### Calculated Fermi velocity and density of states near the Fermi level for crystals of space group Imm2

Here we turn to 7 crystals of space group Imm2. Their Fermi velocity and density of states near the Fermi level, as calculated with LDA in SIESTA, are listed in the table that follows. The starting point for these calculations was a set of structures already relaxed with PBEsol. We should add that the mean atomic mass does not come from the calculations, since it is fixed by the chemical formula alone.

```
crystal,mean atomic mass (u),mean Fermi velocity (×10⁵ m/s),DOS within 0.2 eV of the Fermi level (states/eV per atom)
Ni3Au,93,1.7,1.71
Ti2SiC,34,2.1,0.89
CoNiRu,73,2.5,1.25
Co3Pd,71,3.2,0.92
FeNiPd,74,3.7,0.74
NiPtMo,117,4.3,0.67
WMoN2,77,5.9,0.51
```

On the whole, crystals with a higher density of states near the Fermi level tend to have a lower Fermi velocity, although the trend is not without exceptions. Looking closely, CoNiRu and Ti2SiC do not fit the pattern. The density of states near the Fermi level is 1.25 states/eV per atom for CoNiRu and 0.89 states/eV per atom for Ti2SiC, while the Fermi velocity is 2.5 ×10⁵ m/s for CoNiRu and 2.1 ×10⁵ m/s for Ti2SiC, so the Fermi velocity of CoNiRu is higher. In the table, WMoN2 has the highest Fermi velocity and Ni3Au the lowest, with values of 5.9 ×10⁵ m/s and 1.7 ×10⁵ m/s respectively.